Maximum atomic spin moment and substitution energy: sulfur-doped crystals

Below are 7 sulfur-doped crystals, each with its maximum atomic spin moment and substitution energy as calculated with PBEsol in Quantum ESPRESSO.

| crystal | crystal structure | defect | max. spin moment of an atom (μB) | substitution energy (eV) |
|---|---|---|---|---|
| Si2N2O | Cmc2_1 | S-doped, cell of 30 atoms | 0.1 | 4.860 |
| Ti3CrN4 | P4/mmm | S-doped, cell of 32 atoms | 2.0 | 2.930 |
| CdCl2 | – | S-doped, sheet, cell of 36 atoms | 0.5 | 2.686 |
| PbBrF | P4/nmm | S-doped, cell of 24 atoms | 0.6 | 2.522 |
| Mg3Br4F2 | I4/mmm | S-doped, cell of 36 atoms | 0.5 | 2.277 |
| Mg3VN3 | Cmcm | S-doped, cell of 28 atoms | 0.4 | 1.095 |
| MnN | zinc blende | S-doped, cell of 32 atoms | 1.1 | 0.730 |

The maximum atomic spin moment ranges from 0.1 μB for S-doped Si2N2O up to 2.0 μB for S-doped Ti3CrN4. Knowing the substitution energy of a crystal in this table tells us little about its maximum atomic spin moment.

All defects here are neutral. Their energies assume atoms are exchanged with the pure elements.